## Results for films that contain silver: mean nearest-neighbour distance and work function

We report the mean nearest-neighbour distance and work function of 18 films that contain silver. All values were computed with PBE in VASP 6.6.1.

| crystal | crystal structure | film | mean nearest-neighbour distance (Å) | work function (eV) |
|---|---|---|---|---|
| CaAg(010) | Cmcm | 11.4 Å | 3.022 | 2.69 |
| Na3Y3InCd2Ag3(110) | – | 8 Å, Cd at the surface | 3.090 | 3.19 |
| Mg2CuAgAs2(001) | P-4m2 | 19.9 Å | 2.717 | 3.47 |
| Zr2Ag(001) | I4/mmm | 18.2 Å | 3.017 | 3.72 |
| Li2Ag5(100) | C2/m | 9.6 Å | 2.766 | 3.79 |
| Na3Ag2Hg4(10-10) | – | 14 Å, Ag at the surface | 3.009 | 3.91 |
| InAg(11-20) | WC type | 9.7 Å | 2.878 | 3.91 |
| In2Ag(101) | I4/mcm | 6.7 Å | 2.893 | 3.97 |
| Al2InAg2(001) | – | 10 Å, In at the surface | 2.778 | 4.05 |
| Al3Ag(111) | Cu3Au type | 14.1 Å | 2.864 | 4.06 |
| Sr2AgO4(001) | I4/mmm | 18.7 Å | 2.179 | 4.10 |
| Al9InAg2(0001) | – | 8 Å, Ag at the surface | 2.908 | 4.10 |
| Al3Ag2(001) | C2/m | 15.0 Å | 2.693 | 4.26 |
| MgNi2AgGe2(100) | Pmn2_1 | 6.1 Å | 2.431 | 4.27 |
| CoAg(11-20) | R-3m | 6.8 Å | 2.505 | 4.27 |
| AgRu(11-20) | WC type | 4.0 Å | 2.555 | 4.38 |
| AgAu(10-10) | R-3m | 5.9 Å | 2.844 | 4.76 |
| Ag2PdO2(010) | Immm | 6.8 Å | 2.147 | 5.01 |

Among these crystals, the work function is largest for Ag2PdO2(010) (5.01 eV). It is smallest for CaAg(010) (2.69 eV). In most cases, the crystals with a larger work function have a smaller mean nearest-neighbour distance. Al9InAg2(0001) and Mg2CuAgAs2(001) run against this trend. Al9InAg2(0001) has the larger work function (4.10 eV against 3.47 eV). Yet its mean nearest-neighbour distance is larger (2.908 Å against 2.717 Å). Consider Al2InAg2(001) and Sr2AgO4(001). Their work functions are close (4.05 eV and 4.10 eV). Their mean nearest-neighbour distances are clearly different (2.778 Å and 2.179 Å).